Results for crystals that contain lutetium: minimum direct gaps

Below are minimum direct gaps for 13 crystals that contain lutetium. These are calculated values, obtained with MS2 in VASP. The geometries used here come from a prior r2SCAN relaxation. Mean atomic masses are given from the formula and are not calculation results.

```
crystal     structure  minimum direct gap (eV)  mean atomic mass (u)
LuAl2CNO         R-3m                      1.4                  45.2
Lu2Si2O7        Fd-3m                      5.6                  47.1
LuNbO4          P-4m2                      2.1                  55.3
Lu2YAlO6          R-3                      4.2                  56.2
LaLuTaNbO8         P2                      4.0                  59.6
Lu3NbO7          Cmmm                      2.7                  66.3
LaLu2YO6       P4/mmm                      1.3                  67.4
LuSbO3            R-3                      3.4                  68.9
LuTaO4           P2/c                      4.6                  70.0
LuTaO4           C2/c                      4.4                  70.0
LuTaO4             Pc                      3.8                  70.0
Cs3LuBr6        Fm-3m                      4.8                 105.3
Lu2SnTe         I-42d                      0.4                 149.1
```

Lu2Si2O7 has the largest minimum direct gap in the table, at 5.6 eV. Lu2SnTe has the smallest, at 0.4 eV. Knowing the minimum direct gap of a crystal here says little about its mean atomic mass.